## Crystals of three elements: calculated maximum zone-centre phonon frequency without LO shift and volume per atom

All values of maximum zone-centre phonon frequency without LO shift and volume per atom in the table refer to 11 crystals of three elements and were computed with SIESTA 5.4.2 at the LDA level.

```
crystal,structure,"max. phonon at Γ, no LO shift (cm⁻¹)",volume per atom (Å³)
BSbN2,P-6m2,838,11.835
SrRu2O6,P-31m,679,12.970
CrMoS4,P-6m2,507,15.933
MnIrS4,P2_1/c,463,13.675
TaWSi2,P-6m2,432,14.891
BaSrSi4,P2/m,421,23.288
AlGaSe3,R32,320,20.567
Sn3Se5S,P31m,283,24.407
ZnHgSe2,R3m,224,25.175
Sb2TeSe2,R-3m,196,27.303
GeBi2Te4,R-3m,153,31.220
```

Across the table, the maximum zone-centre phonon frequency without LO shift generally runs opposite to the volume per atom: where the volume per atom is larger, the maximum zone-centre phonon frequency without LO shift is usually lower. This trend does not hold for every pair, however. Of CrMoS4 and MnIrS4, CrMoS4 has the larger volume per atom (15.933 Å³ against 13.675 Å³), yet its maximum zone-centre phonon frequency without LO shift (507 cm⁻¹) is higher than that of MnIrS4 (463 cm⁻¹). Of all entries, BSbN2 shows the highest maximum zone-centre phonon frequency without LO shift, 838 cm⁻¹, and GeBi2Te4 the lowest, 153 cm⁻¹.

With LDA, volumes usually come out slightly too small, which makes the densities slightly too high.